**Volume per atom and density of crystals of space group Ima2**

For 16 crystals of space group Ima2, the table gives the volume per atom and density as obtained from MACE-MPA-0 calculations carried out with MACE.

```
crystal	volume per atom (Å³)	density (g/cm³)
TiSiO4	23.114	1.676
ZrSiO4	26.083	1.945
K2MnPI	33.209	2.910
HfSiO4	25.507	2.936
MgSnN2	17.114	4.149
GaAlN2	11.156	4.641
Ge2TeS3	21.898	4.664
Ga4AsP2N	19.007	4.693
Ga2PN	16.140	4.744
Ca2In2O5	14.710	4.889
MgZn2HgSe2S2	24.422	4.910
Ga2TeSe	27.442	5.234
MgSnSb2	27.810	5.770
GaTlAsP	25.647	6.151
GeSnN2	14.328	6.356
TiCoMo	14.110	7.954
```

Of the crystals listed, TiCoMo has the highest density, 7.954 g/cm³, and TiSiO4 the lowest, 1.676 g/cm³. For these crystals, the density and the volume per atom appear to be unrelated.

The density of a crystal is its mean atomic mass divided by its volume per atom. With the mass in u and the volume in Å³, multiplying by 1.6605 gives the density in g/cm³. The mean density is 2.186 g/cm³ for the 3 crystals that contain silicon and 5.159 g/cm³ for all other crystals in the table.